# Data brief: maximum atomic spin moment, density of states near the Fermi level and work function of films that contain nickel

The maximum atomic spin moment, density of states near the Fermi level and work function of 8 films that contain nickel were computed at the optB88-vdW level with SIESTA. The table below gives the results. Before these calculations, the structures were relaxed with PBEsol.

| crystal | crystal structure | film | max. spin moment of an atom (μB) | DOS within 0.2 eV of the Fermi level (states/eV per atom) | work function (eV) |
|---|---|---|---|---|---|
| MnFeNiPd(110) | P4mm | 3.8 Å | 4.047 | 0.9 | 4.522 |
| AlNi3(111) | Cu3Au type | 4.1 Å | 0.326 | 1.2 | 4.773 |
| Ba3Ni3Br4F14(11-20) | – | 11 Å, Br at the surface | 1.736 | 0.5 | 4.774 |
| NiCu2Pt(010) | C2/m | 7.9 Å | 0.600 | 0.9 | 4.775 |
| FeNi2(001) | P2/m | 12.1 Å | 2.854 | 1.0 | 4.867 |
| Fe2NiPt(110) | Pmmm | 6.3 Å | 2.932 | 0.8 | 4.938 |
| CoNiPt(010) | Imm2 | 8.9 Å | 1.915 | 1.3 | 4.948 |
| FeNiPt2(110) | Pmmm | 6.5 Å | 3.166 | 1.1 | 5.204 |

Across the entries, the maximum atomic spin moment and the work function varied without a clear pattern between them.